**Maximum atomic spin moments of crystals that contain scandium**

Listed here are 7 crystals that contain scandium together with their maximum atomic spin moments. The values were computed with PW91 in VASP. The structures used were those relaxed previously with PBE, a separate method. The mean atomic mass in the table is not a result of the calculations. It follows directly from the chemical formula.

| crystal | structure | max. spin moment of an atom (μB) | mean atomic mass (u) |
|---|---|---|---|
| Sc2Ni2I3N3 | P-6m2 | 0.72 | 63.0 |
| La2ScTiO6 | I4/m | 0.46 | 46.7 |
| Sc2MnS4Cl2 | I4/mmm | 3.26 | 38.2 |
| Sc2Ni2N3Cl3 | P-6m2 | 0.96 | 35.6 |
| Sc2CoSiN4 | P-6m2 | 1.20 | 29.1 |
| Sc2MnSiN4 | P-6m2 | 3.67 | 28.6 |
| Sc2CrSiN4 | P-6m2 | 2.82 | 28.3 |

As a tendency, the crystals whose mean atomic mass is higher show a smaller maximum atomic spin moment. Compared with Sc2CoSiN4, Sc2MnS4Cl2 has a higher mean atomic mass, 38.2 u against 29.1 u. Its maximum atomic spin moment, however, is larger: 3.26 μB against 1.20 μB. A nearly equal mean atomic mass (29.1 u for Sc2CoSiN4, 28.6 u for Sc2MnSiN4) does not bring an equal maximum atomic spin moment here: the values are 1.20 μB and 3.67 μB. Of the crystals listed, 3 contain silicon. Their mean maximum atomic spin moment is 2.56 μB, while that of the others is 1.35 μB.